## Calculated work function and density of states near the Fermi level of films that contain nitrogen

This table summarizes calculated values of work function and density of states near the Fermi level for 7 films that contain nitrogen. Each value comes from optB88-vdW, as implemented in SIESTA. The crystal structures entering these calculations had been relaxed with r2SCAN in a prior step.

```
crystal,crystal structure,film,work function (eV),DOS within 0.2 eV of the Fermi level (states/eV per atom)
TaMoN(101),P4/nmm,5.7 Å,4.30,0.8
ZrTi4N5(001),Immm,7.6 Å,2.93,0.6
ZrN(001),rock salt,6.8 Å,2.27,0.3
HfTi2CN2(10-10),P-3m1,8.0 Å,3.80,0.4
Zr3N2(0001),R-3c,10.4 Å,4.19,0.8
Nb2Cr2CN(110),P4mm,6.4 Å,4.04,0.6
HfTiCrN3(010),Imm2,6.5 Å,3.12,0.4
```

Of all entries, TaMoN(101) shows the largest work function and ZrN(001) the smallest. On the whole, the density of states near the Fermi level is higher where the work function is larger, although the trend is not strict. An example of an exception is provided by HfTi2CN2(10-10) and ZrTi4N5(001). The work function is larger for HfTi2CN2(10-10) (3.80 eV) than for ZrTi4N5(001) (2.93 eV), but the density of states near the Fermi level is lower for HfTi2CN2(10-10), at 0.4 states/eV per atom against 0.6 states/eV per atom. Averaged over the 3 crystals that contain zirconium, the work function is 3.13 eV, while the remaining crystals average 3.81 eV.